Here we give the minimum direct gaps for 10 crystals that contain gallium. These are calculated values, obtained with PBE in FLEUR MaX-R8.1. Before these calculations, all structures were relaxed with a different method, r2SCAN. Unlike the other columns, the mean atomic mass comes from the formula alone, not from the calculations.

| crystal | mean atomic mass (u) | minimum direct gap (eV) |
|---|---|---|
| AlGaBN3 (P3m1) | 24.92 | 3.361 |
| Zn2Ga3InO8 (R-3m) | 41.62 | 2.115 |
| GaN (zinc blende) | 41.87 | 1.773 |
| ScGaIn2N4 (Cm) | 50.04 | 1.528 |
| GaP (wurtzite) | 50.35 | 1.381 |
| AlGaIn6S8 (Amm2) | 65.13 | 0.898 |
| YGa3InN5 (Imm2) | 48.29 | 0.854 |
| YScGa2N4 (P4mm) | 41.17 | 0.526 |
| GaAlSb2 (P-4m2) | 85.06 | 0.517 |
| GaAs (zinc blende) | 72.32 | 0.476 |

Of all the crystals in the table, AlGaBN3 has the largest minimum direct gap (3.361 eV) and GaAs has the smallest minimum direct gap (0.476 eV). Crystals with a larger minimum direct gap tend to have a lower mean atomic mass, though not without exceptions. The rule does not hold for every pair. Although ScGaIn2N4 has the larger minimum direct gap (1.528 eV, compared with 0.526 eV for YScGa2N4), its mean atomic mass of 50.04 u is higher than the 41.17 u of YScGa2N4. Compare YScGa2N4 (minimum direct gap 0.526 eV, mean atomic mass 41.17 u) with GaAlSb2 (minimum direct gap 0.517 eV, mean atomic mass 85.06 u). The minimum direct gap nearly agrees, while the mean atomic mass does not.